### Crystals that contain aluminium: formation energy and Fermi velocity

Here 10 crystals that contain aluminium are set side by side by their formation energy and Fermi velocity. Every value was computed with r2SCAN-L using VASP 6.6.1.

```
crystal   structure  formation energy (eV/atom)  mean Fermi velocity (×10⁵ m/s)
Ti2AlW       P4/mmm                      −0.295                            3.94
AlNi2        I4/mmm                      −0.440                            3.75
AlP         WC type                      −0.125                           11.13
AlP       rock salt                      −0.367                            6.07
AlCu3        I4/mmm                      −0.178                            9.75
AlAu2        I4/mmm                      −0.232                           11.74
TiAl3    Cu3Au type                      −0.408                            5.16
AlSb      NiAs type                       0.019                            7.91
VAl            Cmmm                      −0.280                            3.76
Al2Cu        I4/mmm                      −0.084                           11.23
```

As a rule, crystals with a higher Fermi velocity here also have a higher formation energy, though the pattern is not without exceptions. The comparison between AlAu2 and AlSb breaks the pattern. The Fermi velocity is 11.74 ×10⁵ m/s for AlAu2 and 7.91 ×10⁵ m/s for AlSb, but the formation energy of AlAu2, −0.232 eV/atom, is lower than the 0.019 eV/atom found for AlSb. The highest Fermi velocity in the table belongs to AlAu2, at 11.74 ×10⁵ m/s, while AlNi2 sits at the other end with 3.75 ×10⁵ m/s.